The table covers 8 crystals that contain aluminium. Its columns give the density and volume per atom, computed with CHGNet 0.3.0 in the chgnet package. Unlike the other values, the mean atomic mass is simply worked out from the formula.

\begin{tabular}{lrrrr}
\hline
crystal & structure & density (g/cm³) & volume per atom (Å³) & mean atomic mass (u) \\
\hline
AlIn2Sb2As & Pm & 5.0 & 31.7 & 95.8 \\
Al5GaAs3P3 & P3m1 & 3.3 & 22.0 & 43.5 \\
AlBAs2 & P3m1 & 4.3 & 18.1 & 46.9 \\
NbAlRu2 & P4/mmm & 9.0 & 14.8 & 80.5 \\
AlPO4 & P3\_121 & 2.4 & 13.9 & 20.3 \\
Al4GaIr5 & P4/mmm & 13.7 & 13.8 & 113.9 \\
Ti2AlN & P6\_3/mmc & 4.3 & 13.2 & 34.2 \\
TaAlO4 & P-42\_1m & 6.9 & 11.0 & 45.3 \\
\hline
\end{tabular}

Al4GaIr5 has the highest density in the table, at 13.7 g/cm³. AlPO4 has the lowest density, at 2.4 g/cm³. Crystals with a higher mean atomic mass tend to have a higher density as well. The rule is not strict. AlIn2Sb2As is an exception. Its mean atomic mass is higher than that of NbAlRu2 (95.8 u against 80.5 u). Yet its density is lower: 5.0 g/cm³ against 9.0 g/cm³. AlIn2Sb2As is the less dense crystal, though its atoms are heavier. That comes down to volume. Each atom occupies 31.7 Å³ in AlIn2Sb2As and 14.8 Å³ in NbAlRu2. Mass divided by volume per atom gives the density.